## Computed maximum zone-centre phonon frequency without LO shift, elastic constant C33, elastic constant C11 and elastic constant C44, crystals that contain zinc

Calculated values of maximum zone-centre phonon frequency without LO shift, elastic constant C33, elastic constant C11 and elastic constant C44 follow for 11 crystals that contain zinc. Method: SevenNet-l3i5. Program: SevenNet 0.13.0.

```
crystal,structure,"max. phonon at Γ, no LO shift (cm⁻¹)",C33 (GPa),C11 (GPa),C44 (GPa)
Sc2ZnO4,R3m,622.18,223.2,243.77,53.9
Li4Zn2SnPb,R-3m,293.23,65.4,58.94,8.0
Zn2Fe3Co3C2,P4mm,723.93,352.5,284.52,32.2
ZnPbTeSe,P3m1,176.48,54.4,48.06,0.0
Mg4ZnO5,I4/m,488.75,248.1,255.49,107.9
Zn2CdHg3S6,P3m1,303.86,99.4,73.61,14.4
MgZnSi2O6,R3,748.93,308.9,398.21,58.5
ZnHgAsBr,P3m1,216.78,12.8,48.04,4.3
ZnCd2CuO4,P3m1,516.87,170.7,135.14,14.0
Zn3Cd2Te2S3,R3m,305.22,92.2,67.40,15.1
CaZnO2,R3m,515.69,162.1,128.73,12.0
```

At the top of the range in elastic constant C44 stands Mg4ZnO5, with 107.9 GPa. At the bottom stands ZnPbTeSe, with 0.0 GPa. A higher elastic constant C44 tends to go with a higher elastic constant C11, though not in every case. One exception: Zn3Cd2Te2S3 has a higher elastic constant C44 than ZnCd2CuO4, 15.1 GPa against 14.0 GPa, but a lower elastic constant C11, 67.40 GPa against 135.14 GPa. The 5 crystals that contain oxygen have a mean elastic constant C44 of 49.3 GPa. The others average 12.3 GPa.